# The substitution energy and distance to the site's neighbours of point defects in crystals that contain aluminium

Each of the 12 point defects in crystals that contain aluminium in the table has its substitution energy and distance to the site's neighbours from a calculation with PET-OMat-S, run in UPET 0.3.1.

```
crystal      crystal structure                      defect  substitution energy (eV)  mean distance to neighbours (Å)
GaAlN2                      Cm  Cd-doped, cell of 36 atoms                      5.13                             2.20
Al6C3N2                   R-3m   B-doped, cell of 44 atoms                      2.15                             2.05
Al3Rh2Ru                P4/mmm  In-doped, cell of 24 atoms                      1.92                             2.68
InAlN2                    P3m1  Ga-doped, cell of 36 atoms                      1.69                             2.04
Al4CoNi3                 Im-3m  Sn-doped, cell of 32 atoms                      1.67                             2.58
Al3SbAs2                  Imm2  Sn-doped, cell of 30 atoms                      1.14                             2.65
Al5Ga2As7                   C2  Si-doped, cell of 28 atoms                      1.00                             2.42
AlInBiAs                   R3m  Ge-doped, cell of 28 atoms                      0.92                             2.61
AlGaBAs3                  P3m1  Si-doped, cell of 54 atoms                      0.57                             2.38
Al5FeCu4                P4/mmm  Ru-doped, cell of 40 atoms                     −0.65                             2.53
Al3Ga2In3N8               P3m1  Si-doped, cell of 48 atoms                     −0.82                             1.81
TaNbAlCo                 F-43m  Mn-doped, cell of 32 atoms                     −1.84                             2.57
```

Knowing the substitution energy of a crystal here says little about its distance to the site's neighbours. A mean distance to the site's neighbours of 2.02 Å holds for the 4 crystals that contain nitrogen, against 2.55 Å for the rest.